## A table of crystals of space group Imm2: mean nearest-neighbour distance, effective electron mass and formation energy

The table brings together 13 crystals of space group Imm2 and their mean nearest-neighbour distance, effective electron mass and formation energy, every figure the result of a calculation with r2SCAN+D3(BJ), run in VASP 6.6.1. Not all of these crystals have necessarily been made, and calculations like these cannot show whether they can be. Some exist only in theory.

<table>
<tr><th>crystal</th><th>mean nearest-neighbour distance (Å)</th><th>electron mass (mₑ)</th><th>formation energy (eV/atom)</th></tr>
<tr><td>Mo2TeSe3</td><td>2.559</td><td>0.70</td><td>-0.6267</td></tr>
<tr><td>WMo3Te2S6</td><td>2.452</td><td>0.51</td><td>-0.8211</td></tr>
<tr><td>WMo3Se2S6</td><td>2.420</td><td>0.62</td><td>-0.9484</td></tr>
<tr><td>VReMo2S8</td><td>2.371</td><td>0.73</td><td>-1.0107</td></tr>
<tr><td>As4TeSeS4</td><td>2.331</td><td>0.73</td><td>-0.0236</td></tr>
<tr><td>Ag2Bi2SO3</td><td>2.258</td><td>0.39</td><td>-0.6398</td></tr>
<tr><td>Li2Bi2SO3</td><td>2.235</td><td>1.22</td><td>-1.3062</td></tr>
<tr><td>ZnCdSn2O4</td><td>2.088</td><td>2.47</td><td>-1.2275</td></tr>
<tr><td>InB3As2N2</td><td>1.775</td><td>0.72</td><td>0.2489</td></tr>
<tr><td>GaB3As2N2</td><td>1.762</td><td>0.61</td><td>0.0931</td></tr>
<tr><td>AgNO2</td><td>1.509</td><td>1.68</td><td>-0.1678</td></tr>
<tr><td>GaB3N4</td><td>1.501</td><td>0.61</td><td>-0.7407</td></tr>
<tr><td>GaB7N8</td><td>1.477</td><td>0.62</td><td>-1.0014</td></tr>
</table>

As far as this table goes, the effective electron mass and the formation energy seem to be unrelated. The 4 crystals that contain oxygen have a mean effective electron mass of 1.44 mₑ, against 0.65 mₑ for the rest. Although VReMo2S8 and InB3As2N2 barely differ in effective electron mass (0.73 mₑ and 0.72 mₑ), their formation energy is clearly different (-1.0107 eV/atom and 0.2489 eV/atom). The effective electron mass spans the range from 0.39 mₑ for Ag2Bi2SO3 to 2.47 mₑ for ZnCdSn2O4.